# Table of ionisation energy, electron affinity and band gap for films that contain aluminium

PW91 calculations in SIESTA 5.4.2 gave the ionisation energy, electron affinity and band gap listed here for 11 films that contain aluminium. All crystal structures had been relaxed with another method, PBE, before these runs.

```
crystal               crystal structure                     film  ionisation energy (eV)  electron affinity (eV)  band gap (eV)
Al3GaInAs5(11-20)                   R3m                    6.2 Å                    5.18                     4.7            0.4
Al3Ga2Sb3As2(010)                    Cm                    6.4 Å                    4.88                     4.6            0.2
Al2BAs3(11-20)                     P3m1                    5.8 Å                    4.47                     4.3            0.2
Al5Ga5In5As9P6(010)                   –   10 Å, P at the surface                    4.99                     4.1            0.9
AlGaInAs3(010)                        –  10 Å, As at the surface                    4.91                     4.0            0.9
AlGa2As3(010)                      Imm2                   12.2 Å                    5.03                     4.0            1.0
Li3Al2GaO6(10-10)                  P31m                    9.3 Å                    5.94                     4.0            2.0
Al5Ga5In5Sb6As9(010)                  –  10 Å, Sb at the surface                    4.28                     3.9            0.3
AlGa5N6(10-10)                     P31m                   14.4 Å                    5.86                     3.9            2.0
ScAlN2(11-20)                         –   9 Å, Al at the surface                    3.67                     2.7            1.0
LaAlO3(100)                      I4/mcm                    5.4 Å                    5.64                     1.9            3.7
```

A larger band gap tends to go with a higher ionisation energy. Compare ScAlN2(11-20) and Al3GaInAs5(11-20): the band gap of ScAlN2(11-20) is larger (1.0 eV against 0.4 eV), but its ionisation energy is lower (3.67 eV against 5.18 eV). The highest ionisation energy belongs to Li3Al2GaO6(10-10) at 5.94 eV, the lowest ionisation energy to ScAlN2(11-20) at 3.67 eV.